### Values of distance to the site's neighbours and change in volume per atom in vanadium-doped crystals that contain oxygen

Calculations with CHGNet 0.3.0 in the chgnet package supplied the distance to the site's neighbours and change in volume per atom of the 10 vanadium-doped crystals that contain oxygen shown in the table.

| crystal | crystal structure | defect | mean distance to neighbours (Å) | change in volume (%) |
|---|---|---|---|---|
| GeO2 | P3_121 | V-doped, cell of 27 atoms | 1.7822 | 1.489 |
| TiO2 | Imma | V-doped, +3% biaxial strain in the (100) plane, cell of 30 atoms | 1.9661 | -0.289 |
| Ba2HfTiO6 | Fm-3m | V-doped, cell of 40 atoms | 1.9879 | -0.472 |
| Zr3HfO8 | Pmm2 | V-doped, cell of 24 atoms | 1.8692 | -0.865 |
| HfSn3O8 | C222 | V-doped, cell of 48 atoms | 2.0101 | -1.141 |
| MgCdSn2O6 | R3 | V-doped, cell of 40 atoms | 2.0154 | -1.313 |
| SrHf2PbO6 | I-42m | V-doped, cell of 40 atoms | 1.9964 | -1.332 |
| MgZnMo2O8 | P2 | V-doped, cell of 24 atoms | 1.8022 | -1.459 |
| Li2HfWO6 | R3 | V-doped, cell of 40 atoms | 2.0185 | -1.535 |
| SrTiO3 | I4/mcm | V-doped, cell of 40 atoms | 2.7417 | -1.712 |

Of all entries, the largest change in volume per atom belongs to V-doped GeO2 (1.489 %) and the smallest change in volume per atom to V-doped SrTiO3 (-1.712 %). On the whole, the change in volume per atom falls as the distance to the site's neighbours rises, though the trend admits exceptions. Take V-doped Ba2HfTiO6 and V-doped MgZnMo2O8. The distance to the site's neighbours of V-doped Ba2HfTiO6 is larger, 1.9879 Å against 1.8022 Å, but its change in volume per atom, -0.472 %, is larger than that of V-doped MgZnMo2O8, -1.459 %. The distance to the site's neighbours hardly distinguishes V-doped GeO2 from V-doped MgZnMo2O8, at 1.7822 Å and 1.8022 Å, whereas the change in volume per atom differs clearly: 1.489 % against -1.459 %.